**Films with (010) faces: density of states near the Fermi level and work function**

For this exercise we computed the density of states near the Fermi level and work function of 11 films with (010) faces with LDA, using SIESTA 5.4.2, and collected the results in the following table. Before these calculations, all structures were relaxed with a different method, PBEsol.

| crystal | crystal structure | film | DOS within 0.2 eV of the Fermi level (states/eV per atom) | work function (eV) |
|---|---|---|---|---|
| PtGe(010) | Pnma | 3.7 Å | 0.33 | 5.2 |
| Pt2SiGe(010) | P2_1/m | 3.6 Å | 0.62 | 5.0 |
| TiSi(010) | Pnma | 3.6 Å | 0.90 | 4.2 |
| HfTiN2(010) | C2/m | 13.9 Å | 0.40 | 3.1 |
| AlIn3Pt2(010) | Cmmm | 12.5 Å | 0.52 | 4.5 |
| CrMo(010) | Cmmm | 8.5 Å | 1.08 | 4.6 |
| W3Mo2(010) | Fmmm | 4.4 Å | 1.04 | 4.6 |
| Ag3O4(010) | P2_1/c | 13.8 Å | 0.59 | 6.5 |
| NiPdSiGe(010) | P2_1/m | 6.9 Å | 0.46 | 4.7 |
| ZrHf2Ti2N5(010) | Imm2 | 6.6 Å | 0.37 | 2.6 |
| TiPdSi2(010) | Pmc2_1 | 14.3 Å | 0.60 | 4.7 |

The density of states near the Fermi level and the work function do not appear to be related in any clear way for these crystals. As for the density of states near the Fermi level, the two ends of the range are marked by CrMo(010) with 1.08 states/eV per atom and by PtGe(010) with 0.33 states/eV per atom.